# Work function and density of states near the Fermi level for a set of films that contain ruthenium

The values below are calculated, not measured. They give the work function and density of states near the Fermi level of 7 films that contain ruthenium, from optB88-vdW runs in CP2K 2026.2. Before these calculations, all structures had been relaxed with PBEsol.

```json
[
  {"crystal": "RhRu2(001)", "crystal structure": "Cmcm", "film": "6.4 Å", "work function (eV)": 5.345, "DOS within 0.2 eV of the Fermi level (states/eV per atom)": 1.4},
  {"crystal": "Ru3Re(0001)", "crystal structure": "P6_3/mmc", "film": "8.6 Å", "work function (eV)": 5.229, "DOS within 0.2 eV of the Fermi level (states/eV per atom)": 1.2},
  {"crystal": "AlRu3(010)", "crystal structure": "Immm", "film": "6.5 Å", "work function (eV)": 5.188, "DOS within 0.2 eV of the Fermi level (states/eV per atom)": 1.0},
  {"crystal": "GaRu3(0001)", "crystal structure": "P6_3/mmc", "film": "8.6 Å", "work function (eV)": 4.972, "DOS within 0.2 eV of the Fermi level (states/eV per atom)": 1.4},
  {"crystal": "RuMoN2(11-20)", "crystal structure": "P6_3/mmc", "film": "5.7 Å", "work function (eV)": 4.756, "DOS within 0.2 eV of the Fermi level (states/eV per atom)": 0.6},
  {"crystal": "SrHfRu4Si4(010)", "crystal structure": "C2/m", "film": "8.3 Å", "work function (eV)": 4.439, "DOS within 0.2 eV of the Fermi level (states/eV per atom)": 0.7},
  {"crystal": "Al4CuRu(100)", "crystal structure": "I422", "film": "11.9 Å", "work function (eV)": 4.350, "DOS within 0.2 eV of the Fermi level (states/eV per atom)": 0.5}
]
```

The work function is largest for RhRu2(001) (5.345 eV) and smallest for Al4CuRu(100) (4.350 eV). Crystals with a higher density of states near the Fermi level mostly have a larger work function as well. There are exceptions. Compare GaRu3(0001) and Ru3Re(0001): density of states near the Fermi level 1.4 states/eV per atom and 1.2 states/eV per atom, work function 4.972 eV and 5.229 eV. Here the crystal with the higher density of states near the Fermi level has the smaller work function, against the trend.